## Computed mean nearest-neighbour distance and density of crystals that contain oxygen

For 12 crystals that contain oxygen, MACE-MPA-0 calculations in MACE yield the mean nearest-neighbour distance and density shown in the table.

| crystal | mean nearest-neighbour distance (Å) | density (g/cm³) |
|---|---|---|
| Ba2LiScO4 (P4/mmm) | 2.15 | 4.59 |
| GeSn3O8 (Immm) | 1.99 | 6.51 |
| Si3Sn9O16 (C222) | 1.93 | 5.60 |
| AlGaCO (P3m1) | 1.93 | 4.17 |
| Ti2O3 (Pnma) | 2.08 | 5.22 |
| La5YO9 (Cm) | 2.38 | 6.37 |
| LuTi2BiO6 (P4/mmm) | 2.10 | 8.04 |
| Li2Ta4O11 (R-3c) | 1.99 | 7.26 |
| Ba2VSbO6 (P4/mmm) | 2.19 | 6.42 |
| Sr3Sn2O7 (Cmcm) | 2.18 | 5.77 |
| Na3Ta2NbO9 (P-3m1) | 2.16 | 5.81 |
| AlBiO3 (R3c) | 1.98 | 8.12 |

With a mean nearest-neighbour distance of 1.99 Å for GeSn3O8 and 1.98 Å for AlBiO3, the two match closely, yet their densities differ clearly: 6.51 g/cm³ against 8.12 g/cm³. Across the table, the mean nearest-neighbour distance and the density vary without a clear connection.